## Table of calculated band gap, electron affinity and ionisation energy: sheets that contain tungsten

The values in this table come from HSE06@PBE calculations in GPAW and cover the band gap, electron affinity and ionisation energy of 11 sheets that contain tungsten. The crystal structures come from a prior relaxation with rev-vdW-DF2.

| crystal | form | band gap (eV) | electron affinity (eV) | ionisation energy (eV) |
|---|---|---|---|---|
| WBr2O2 | single layer | 1.870 | 5.663 | 7.533 |
| WS2 | 5 layers | 1.587 | 3.744 | 5.331 |
| WMoSe4 | single layer | 2.009 | 3.321 | 5.330 |
| WMoBr4O4 | 2 layers | 2.168 | 5.391 | 7.559 |
| WCl2O2 | 2 layers | 3.293 | 5.674 | 8.966 |
| WSe2 | turned 180°, Se over W | 1.857 | 3.352 | 5.208 |
| WTeSe | 4 layers | 1.158 | 3.173 | 4.331 |
| WMoTe3Se | 2 layers | 1.378 | 3.299 | 4.677 |
| WTe2 | parallel, Te over Te | 1.455 | 3.231 | 4.686 |
| WMoTe4 | 3 layers | 1.267 | 3.515 | 4.782 |
| WMoTe2Se2 | single layer | 1.809 | 3.206 | 5.015 |

In general, the ionisation energy rises with the band gap, although not in every case. WSe2 departs from this tendency: its band gap is larger than that of WS2 (1.857 eV against 1.587 eV), yet its ionisation energy is lower (5.208 eV against 5.331 eV). Of all entries, WCl2O2 reaches the largest band gap (3.293 eV), while WTeSe shows the smallest (1.158 eV). For the 3 crystals that contain oxygen, the mean band gap comes to 2.444 eV. The remaining crystals average 1.565 eV. The band gap hardly separates WBr2O2 (1.870 eV) from WSe2 (1.857 eV), while the ionisation energy does: 7.533 eV against 5.208 eV.